## Crystals that contain barium: elastic constant C33, transverse speed of sound, Grüneisen parameter and minimum optical phonon frequency

This table covers 12 crystals that contain barium. Its columns give the elastic constant C33, transverse speed of sound, Grüneisen parameter and minimum optical phonon frequency, computed with PET-OMAD-S using UPET 0.3.1.

| crystal | structure | C33 (GPa) | transverse speed of sound (km/s) | Grüneisen parameter at 300 K | min. optical phonon at Γ (cm⁻¹) |
|---|---|---|---|---|---|
| BaHI | P4/nmm | 33 | 1.73 | 1.65 | 62.65 |
| Ba2PI | R-3m | 34 | 1.72 | 1.34 | 53.21 |
| Ba2PCl | R-3m | 37 | 1.95 | 1.64 | 71.92 |
| BaLiSb | P6_3/mmc | 43 | 2.21 | 1.37 | 62.38 |
| BaICl | P4/nmm | 48 | 1.56 | 1.96 | 47.96 |
| BaSe3 | P-42_1m | 50 | 1.95 | 1.66 | 57.44 |
| BaLiAs | P6_3/mmc | 54 | 2.38 | 1.14 | 61.91 |
| BaAlGeH | P3m1 | 59 | 2.73 | 1.33 | 103.46 |
| BaMoO4 | I4_1/a | 80 | 2.19 | 1.27 | 74.23 |
| BaFe2P2 | I4/mmm | 88 | 3.00 | 1.58 | 99.94 |
| BaFe2As2 | I4/mmm | 90 | 2.39 | 1.82 | 95.65 |
| BaPd5 | P6/mmm | 211 | 2.17 | 1.92 | 63.55 |

Now compare the elastic constant C33 with the transverse speed of sound. Crystals whose elastic constant C33 is higher mostly have a higher transverse speed of sound too. This is a tendency, not a strict rule. Not every pair follows this. For BaPd5, the elastic constant C33 is 211 GPa, above the 59 GPa of BaAlGeH. But the transverse speed of sound of BaPd5 is 2.17 km/s, which is lower than the 2.73 km/s of BaAlGeH. Here is another exception. BaICl has the higher elastic constant C33, 48 GPa against 33 GPa for BaHI. Still, its transverse speed of sound is lower: 1.56 km/s against 1.73 km/s. In the table, BaPd5 has the highest elastic constant C33. That value is 211 GPa. At the other end sits BaHI, with 33 GPa.